Computed band gap, lattice parameter a, lattice parameter b and density for crystals of space group P2/m that contain chlorine

The table below lists band gap, lattice parameter a, lattice parameter b and density for 11 crystals of space group P2/m that contain chlorine, calculated with PBE+D3(BJ) in GPAW.

| crystal | band gap (eV) | a (Å) | b (Å) | density (g/cm³) |
|---|---|---|---|---|
| NbAlAs2Cl2 | 0.000 | 6.07 | 3.0089 | 4.70 |
| NbAlBi2Cl2 | 0.000 | 6.58 | 3.1562 | 6.88 |
| AlCuCl4 | 1.708 | 5.74 | 3.4651 | 3.11 |
| ZrTiN2Cl2 | 1.062 | 6.03 | 3.4895 | 4.14 |
| MgZnCl4 | 4.372 | 5.81 | 3.5815 | 2.98 |
| YScCl2 | 0.000 | 6.07 | 3.5835 | 3.43 |
| ScCuCl4 | 0.517 | 5.82 | 3.6281 | 3.14 |
| YCuCl4 | 1.246 | 5.93 | 3.8269 | 3.42 |
| CaMgCl4 | 4.966 | 6.15 | 3.8403 | 2.31 |
| CaMgCd2Cl8 | 3.835 | 6.64 | 3.8430 | 3.20 |
| Ga2Te2ICl | 1.490 | 5.97 | 4.1178 | 4.94 |

The density of ScCuCl4 (3.14 g/cm³) is close to that of CaMgCd2Cl8 (3.20 g/cm³). Their band gap values, 0.517 eV and 3.835 eV, are not. There is an inverse tendency between density and band gap. Where the density is higher, the band gap is mostly smaller. Ga2Te2ICl and YScCl2 do not fit the tendency. The density of Ga2Te2ICl is higher (4.94 g/cm³ against 3.43 g/cm³), while its band gap is larger (1.490 eV against 0.000 eV). Mean band gap: 4.391 eV for the 3 crystals that contain magnesium, 0.753 eV for the remaining ones.